### Crystals that contain nitrogen and their calculated minimum direct gap, minimum optical phonon frequency and volume per atom

Listed below are the minimum direct gap, minimum optical phonon frequency and volume per atom of 8 crystals that contain nitrogen. The numbers come from calculations with PBE+D3(BJ) as the method and VASP as the code.

<table>
<tr><th>crystal</th><th>structure</th><th>minimum direct gap (eV)</th><th>min. optical phonon at Γ (cm⁻¹)</th><th>volume per atom (Å³)</th></tr>
<tr><td>LiH2N</td><td>P-42_1m</td><td>3.959</td><td>243</td><td>6.967</td></tr>
<tr><td>Al2GaBN4</td><td>Cm</td><td>2.999</td><td>118</td><td>9.451</td></tr>
<tr><td>HfBrN</td><td>R-3m</td><td>2.407</td><td>82</td><td>18.201</td></tr>
<tr><td>SnPN3</td><td>Amm2</td><td>1.448</td><td>-83</td><td>13.804</td></tr>
<tr><td>ZrIN</td><td>Pmmn</td><td>1.253</td><td>40</td><td>23.907</td></tr>
<tr><td>ZrTiBr2N2</td><td>Pmm2</td><td>1.037</td><td>52</td><td>19.752</td></tr>
<tr><td>ScNbBr2N2</td><td>Pmm2</td><td>0.846</td><td>-87</td><td>19.860</td></tr>
<tr><td>TiBrN</td><td>Pmmn</td><td>0.583</td><td>69</td><td>18.098</td></tr>
</table>

As a rule, where the minimum optical phonon frequency is higher, the volume per atom is smaller. Compare HfBrN with SnPN3: although HfBrN has the higher minimum optical phonon frequency, 82 cm⁻¹ as opposed to -83 cm⁻¹, its volume per atom (18.201 Å³) is larger than that of SnPN3 (13.804 Å³). The volume per atom spans from 6.967 Å³ for LiH2N to 23.907 Å³ for ZrIN. The 4 crystals that contain bromine have a mean volume per atom of 18.978 Å³, the others one of 13.532 Å³. The phonon frequencies are listed in the table below, and any negative entry is to be read as an imaginary frequency. Where such an entry appears, the structure is not stable in the form given.